The calculations cover 15 crystals of four elements. They were run with r2SCANh in VASP. The table collects the resulting density, band gap and mean nearest-neighbour distance. The mean atomic mass is not a calculated result. It follows directly from the formula.

| crystal | structure | mean atomic mass (u) | density (g/cm³) | band gap (eV) | mean nearest-neighbour distance (Å) |
|---|---|---|---|---|---|
| CdCu2SiTe4 | I-42m | 97 | 5.788 | 1.32 | 2.5867 |
| CdCu2SnS4 | I-42m | 61 | 4.769 | 1.01 | 2.3595 |
| HfZnCu2S4 | I-4 | 62 | 5.245 | 2.28 | 2.3293 |
| Mg2NbAlO6 | Fm-3m | 26 | 4.105 | 3.23 | 2.0091 |
| CdAu2SiTe4 | I-42m | 131 | 7.107 | 0.40 | 2.6264 |
| Li2CdSiTe4 | I-42m | 83 | 4.542 | 2.19 | 2.6126 |
| NbAlPb2O6 | Fm-3m | 63 | 8.741 | 3.80 | 2.0990 |
| NaGa2AgSe4 | I-4 | 73 | 4.755 | 2.12 | 2.4905 |
| In2AgAsSe2 | I-4m2 | 95 | 5.628 | 0.59 | 2.6261 |
| LiAgB2S4 | I-4 | 33 | 3.563 | 2.96 | 2.0768 |
| Sc2AgAsSe2 | I-4m2 | 72 | 4.287 | 1.86 | 2.5998 |
| Ca2NbAlO6 | Fm-3m | 30 | 4.394 | 4.35 | 2.0449 |
| Cu2ZnSnS4 | I-4 | 55 | 4.606 | 1.25 | 2.3253 |
| Li2CdSnS4 | I-42m | 47 | 3.435 | 3.05 | 2.4232 |
| Sr2NbAlO6 | Fm-3m | 39 | 5.543 | 4.34 | 2.0825 |

Look at the band gap and the mean nearest-neighbour distance side by side. Where the band gap is larger, the mean nearest-neighbour distance is mostly smaller. Compare Li2CdSiTe4 with CdCu2SnS4. The band gap of Li2CdSiTe4 is larger, 2.19 eV against 1.01 eV. But the mean nearest-neighbour distance of Li2CdSiTe4 is larger, 2.6126 Å against 2.3595 Å. The 4 crystals that contain niobium have a mean band gap of 3.93 eV. The others have a mean of 1.73 eV. Down one group, in the series Mg2NbAlO6 3.23 eV, Ca2NbAlO6 4.35 eV, Sr2NbAlO6 4.34 eV, the band gap does not follow a single direction. The band gap is largest for Ca2NbAlO6 (4.35 eV). It is smallest for CdAu2SiTe4 (0.40 eV).